Table of formation energy, density of states near the Fermi level and Fermi velocity for crystals of two elements

We now look at 11 crystals of two elements. Their formation energy, density of states near the Fermi level and Fermi velocity, as given below, come from SCAN calculations carried out in VASP 6.6.1.

| crystal | structure | formation energy (eV/atom) | DOS within 0.2 eV of the Fermi level (states/eV per atom) | mean Fermi velocity (×10⁵ m/s) |
|---|---|---|---|---|
| RhW | WC type | -0.051 | 0.78 | 5.3 |
| TiRh3 | Cu3Au type | -0.710 | 0.85 | 4.2 |
| YSe | wurtzite | -1.462 | 1.73 | 1.6 |
| MoN | WC type | -0.403 | 0.52 | 6.6 |
| AgMo | Cmmm | 0.547 | 0.64 | 5.9 |
| NbV | CsCl type | 0.050 | 1.75 | 4.3 |
| Al2Ga | CdI2 type | 0.019 | 0.36 | 14.2 |
| TaIr3 | Cu3Au type | -0.809 | 0.30 | 6.9 |
| SnSb | zinc blende | 0.251 | 1.01 | 4.8 |
| ScP2 | P6/mmm | -0.505 | 0.43 | 8.8 |
| Pt3Sn | Cu3Au type | -0.383 | 0.29 | 3.4 |

For the formation energy, the two extremes are AgMo, at 0.547 eV/atom, and YSe, at -1.462 eV/atom. We find no clear connection between the density of states near the Fermi level and the formation energy in these crystals. Although YSe and NbV share nearly the same density of states near the Fermi level, 1.73 states/eV per atom and 1.75 states/eV per atom, they differ clearly in formation energy, which is -1.462 eV/atom for YSe and 0.050 eV/atom for NbV.